## Table of band gaps for crystals that contain titanium

The table below lists the band gaps of 11 crystals that contain titanium, calculated with PW91 in Elk. The structures used were not relaxed with the present method but had been relaxed earlier with PBEsol. The column with the mean atomic mass is derived from the formula, not from the calculated results.

| crystal | mean atomic mass (u) | band gap (eV) |
|---|---|---|
| TiAu (P4/nmm) | 122.4 | 0.00 |
| TiAg (P4/nmm) | 77.9 | 0.00 |
| TiNiSn (half-Heusler) | 75.1 | 0.47 |
| TiNiGe (half-Heusler) | 59.7 | 0.68 |
| Ti2Ni (antifluorite) | 51.5 | 0.00 |
| BaTiO3 (Pm) | 46.6 | 1.86 |
| BaTiO3 (cubic perovskite) | 46.6 | 1.84 |
| TiNiSi (half-Heusler) | 44.9 | 0.80 |
| SrTiO3 (Amm2) | 36.7 | 1.95 |
| SrTiO3 (cubic perovskite) | 36.7 | 1.88 |
| TiSiC2 (P6_3mc) | 25.0 | 1.01 |

A steady decrease in band gap is seen when one element is replaced by the next one down its group: TiNiSi 0.80 eV, TiNiGe 0.68 eV, TiNiSn 0.47 eV. Band gap and mean atomic mass run roughly against each other: the crystals with a larger band gap mostly have a lower mean atomic mass.

A counterexample is given by TiNiSn and Ti2Ni. Although TiNiSn has the larger band gap (0.47 eV against 0.00 eV), a higher mean atomic mass is obtained for it (75.1 u against 51.5 u). Averaged over the 4 crystals that contain oxygen, the band gap comes to 1.88 eV, while the other crystals give a mean of 0.42 eV.